Exercise on point defects in crystals that contain lithium: change in volume per atom, substitution energy and distance to the site's neighbours

Using the unnamed code at the PBEsol level, we computed the change in volume per atom, substitution energy and distance to the site's neighbours of 18 point defects in crystals that contain lithium. The table collects these results.

```
crystal	crystal structure	defect	change in volume (%)	substitution energy (eV)	mean distance to neighbours (Å)
LiC2O2	C2/m	P-doped, cell of 50 atoms	3.4	0.79	1.529
LiOsO3	R-3c	Ni-doped, cell of 40 atoms	0.6	3.58	1.861
NaLiCr2F8	Immm	Co-doped, cell of 36 atoms	-0.1	3.18	1.995
LiO	P6_3/mmc	Mg-doped, cell of 32 atoms	2.5	0.14	2.010
Li3N	P6/mmm	O-doped, cell of 32 atoms	-1.1	-2.95	2.081
LiFeP	P4/nmm	Co-doped, cell of 24 atoms	-0.1	-0.29	2.195
Li2NbBiO6	R3	Pb-doped, cell of 70 atoms	2.3	1.16	2.258
NaLi4F5	I4/mmm	Zn-doped, cell of 50 atoms	4.0	4.99	2.260
Li2MnO3	C2/m	P-doped, cell of 36 atoms	4.8	6.44	2.273
LiGeBO4	I-4	Hg-doped, −1.2% biaxial strain in the (001) plane, cell of 56 atoms	2.4	6.34	2.283
LiMg6MnO8	P4/mmm	Cl-doped, cell of 32 atoms	5.9	4.77	2.325
LiNbO3	R3c	Sn-doped, cell of 40 atoms	4.7	4.23	2.410
LiCo2	P6_3/mmc	Pd-doped, cell of 36 atoms	1.4	-0.35	2.462
LiCl	rock salt	Ag-doped, cell of 54 atoms	1.4	3.13	2.655
LiPd2Sn	Heusler	Zn-doped, cell of 32 atoms	0.5	0.39	2.663
CaLiSn	P-6m2	Zn-doped, cell of 36 atoms	-0.7	-0.01	2.759
Li7Mg	P-6m2	Zn-doped, cell of 48 atoms	-2.1	-0.08	2.915
LiNi2P2	I4/mmm	Cd-doped, cell of 25 atoms	1.8	1.69	2.916
```

Compare the substitution energy with the change in volume per atom: where one is higher, the other is usually larger too. A counterexample is found in Ni-doped LiOsO3 and Mg-doped LiO: 3.58 eV against 0.14 eV in substitution energy, so Ni-doped LiOsO3 has the higher substitution energy, but 0.6 % against 2.5 % in change in volume per atom, so its change in volume per atom is smaller. The 8 crystals that contain oxygen have a mean substitution energy of 3.43 eV, the others one of 0.97 eV.

The defect energies are for neutral defects, with atoms exchanged with the pure elements.